# Calculated mean nearest-neighbour distance and surface energy of films with (110) faces

We calculated the mean nearest-neighbour distance and surface energy of 7 films with (110) faces with PET-OMat-S, using UPET 0.3.1, and list them in the following table.

```
crystal        crystal structure    film  mean nearest-neighbour distance (Å)  surface energy (J/m²)
TiO2(110)                 rutile   6.5 Å                                 1.87                   0.26
AlFe2Co3(110)             P4/mmm   8.1 Å                                 2.40                   2.21
ZrTiS2(110)                 P4mm   7.4 Å                                 2.46                   0.50
TiSiGe(110)                 F222   6.4 Å                                 2.47                   1.47
Cd3SeS2(110)              Cmc2_1   6.3 Å                                 2.53                   0.30
ZnCu(110)              CsCl type  10.3 Å                                 2.55                   1.12
AlPd(110)              CsCl type   4.4 Å                                 2.61                   1.14
```

Of all entries, AlFe2Co3(110) has the highest surface energy, at 2.21 J/m², and TiO2(110) the lowest surface energy, at 0.26 J/m². The table shows no clear relation between mean nearest-neighbour distance and surface energy. The mean nearest-neighbour distance of ZrTiS2(110) (2.46 Å) is close to that of TiSiGe(110) (2.47 Å), yet their surface energy values differ clearly (0.50 J/m² and 1.47 J/m²).